The density and volume per atom given here for 8 crystals that contain indium are results of CHGNet 0.3.0 calculations run in the chgnet package. The mean atomic mass column is derived from the formula, not from the calculations.

| crystal | mean atomic mass (u) | density (g/cm³) | volume per atom (Å³) |
|---|---|---|---|
| In2Bi3Sb (P-6m2) | 163 | 8.08 | 33.491 |
| AlGaIn2As4 (Pmm2) | 78 | 4.91 | 26.488 |
| AlGa2InP4 (Pm) | 51 | 3.85 | 21.871 |
| LiInAg2 (Heusler) | 84 | 7.62 | 18.380 |
| InAlN2 (Pmn2_1) | 42 | 5.40 | 13.062 |
| InCuW2O8 (C2/c) | 56 | 7.56 | 12.332 |
| VInO4 (Cmmm) | 38 | 5.43 | 11.718 |
| Al2InN3 (P-3m1) | 35 | 5.80 | 10.063 |

Crystals with a higher mean atomic mass tend to have a larger volume per atom. Compared with AlGaIn2As4, LiInAg2 goes against the tendency. Its mean atomic mass is higher (84 u against 78 u), but its volume per atom is smaller (18.380 Å³ against 26.488 Å³). The largest volume per atom in the table belongs to In2Bi3Sb, at 33.491 Å³, and the smallest to Al2InN3, at 10.063 Å³.

Calculations of this kind do not show whether all of these crystals can be made. Some of them exist only on paper.